**Table of densities of states near the Fermi level for crystals of three elements**

The table lists the densities of states near the Fermi level of 13 crystals of three elements, calculated with LAK in VASP 6.6.1. The structures were relaxed beforehand with r2SCAN, a different method. The mean atomic mass follows from the formula alone and was not calculated.

<table>
<tr><th>crystal</th><th>structure</th><th>DOS within 0.2 eV of the Fermi level (states/eV per atom)</th><th>mean atomic mass (u)</th></tr>
<tr><td>TaNb2C3</td><td>Immm</td><td>0.313</td><td>67.13</td></tr>
<tr><td>GaInAs2</td><td>R-3m</td><td>0.516</td><td>83.60</td></tr>
<tr><td>Cd2AsI</td><td>P-6m2</td><td>0.167</td><td>106.66</td></tr>
<tr><td>Nb2SiC</td><td>Pmmn</td><td>0.489</td><td>56.48</td></tr>
<tr><td>Sr2InPd2</td><td>C2/c</td><td>0.359</td><td>100.58</td></tr>
<tr><td>Zr3NbN4</td><td>Pm-3m</td><td>0.406</td><td>52.83</td></tr>
<tr><td>HgPb2H6</td><td>I4/mmm</td><td>0.138</td><td>69.00</td></tr>
<tr><td>Zr3MoN4</td><td>P-6m2</td><td>0.485</td><td>53.21</td></tr>
<tr><td>TiTa2W3</td><td>P2/m</td><td>0.822</td><td>160.21</td></tr>
<tr><td>NiPdSi2</td><td>P2_1</td><td>0.265</td><td>55.32</td></tr>
<tr><td>SrZn2N2</td><td>P2/m</td><td>0.154</td><td>49.28</td></tr>
<tr><td>Mg3CuO4</td><td>Pm-3m</td><td>0.173</td><td>25.06</td></tr>
<tr><td>Lu3InC</td><td>Pm-3m</td><td>0.095</td><td>130.35</td></tr>
</table>

In this table, mean atomic mass and density of states near the Fermi level show no clear relation. TiTa2W3 tops the table in density of states near the Fermi level with 0.822 states/eV per atom, while Lu3InC is at the bottom with 0.095 states/eV per atom.